Entries: 13 single layers. Columns: minimum direct gap and electron affinity, as calculated with LDA in GPAW 26.7.0. Geometries come from an earlier relaxation with PBE.

| crystal | minimum direct gap (eV) | electron affinity (eV) |
|---|---|---|
| InBiS3 | 1.7 | 5.09 |
| GaS | 2.3 | 4.09 |
| NbReS4 | 1.5 | 4.77 |
| GeO | 1.9 | 3.80 |
| PbO | 2.4 | 2.44 |
| WMoO4 | 1.6 | 6.01 |
| ZrHfTiS6 | 0.9 | 5.79 |
| SnO | 2.9 | 2.75 |
| Bi2Sb4Te3Se6 | 1.0 | 5.16 |
| Re2WS6 | 0.5 | 4.57 |
| GaTe | 1.5 | 3.90 |
| GaSe | 1.8 | 4.13 |
| MoS3 | 1.3 | 5.42 |

Crystals with a larger minimum direct gap mostly have a smaller electron affinity. Not every pair follows this. For WMoO4 the minimum direct gap is 1.6 eV, for Re2WS6 it is 0.5 eV, yet the electron affinity of WMoO4, at 6.01 eV, is larger than the 4.57 eV of Re2WS6.

The electron affinity is largest for WMoO4 and smallest for PbO, at 6.01 eV and 2.44 eV. Averaged over the 4 crystals that contain oxygen, the electron affinity is 3.75 eV, against 4.77 eV for the remaining ones.